Table of maximum gap near the Fermi level, distance to the site's neighbours and change in volume per atom for carbon-doped crystals

The maximum gap near the Fermi level, distance to the site's neighbours and change in volume per atom of 7 carbon-doped crystals were calculated with LDA, using CP2K, and are collected in the table.

\begin{tabular}{lrrrrr}
\hline
crystal & crystal structure & defect & max. gap near the Fermi level (eV) & mean distance to neighbours (Å) & change in volume (\%) \\
\hline
Si5Ge3 & Pm & C-doped, cell of 32 atoms & 0.26 & 2.002 & -4.081 \\
Al5AsP4 & R3m & C-doped, cell of 30 atoms & 1.06 & 1.980 & -3.636 \\
CaCd2P2 & P-3m1 & C-doped, cell of 30 atoms & 0.79 & 2.539 & -2.370 \\
GaAlP2 & R3m & C-doped, +4.5\% biaxial strain in the (0001) plane, cell of 28 atoms & 0.33 & 2.056 & -2.072 \\
BSb & zinc blende & C-doped, cell of 54 atoms & 0.37 & 2.248 & -0.359 \\
Ca3BN3 & P4/mmm & C-doped, cell of 28 atoms & 1.17 & 1.414 & -0.010 \\
InAlN2 & P3m1 & C-doped, cell of 36 atoms & 1.17 & 2.023 & 0.491 \\
\hline
\end{tabular}

- On the whole, the maximum gap near the Fermi level is larger where the change in volume per atom is larger.
- C-doped GaAlP2 and C-doped Al5AsP4 go against this: C-doped GaAlP2 has the larger change in volume per atom (-2.072 % against -3.636 %), yet its maximum gap near the Fermi level is smaller (0.33 eV against 1.06 eV).
- The 3 crystals that contain phosphorus have a mean change in volume per atom of -2.693 %. The others average -0.990 %.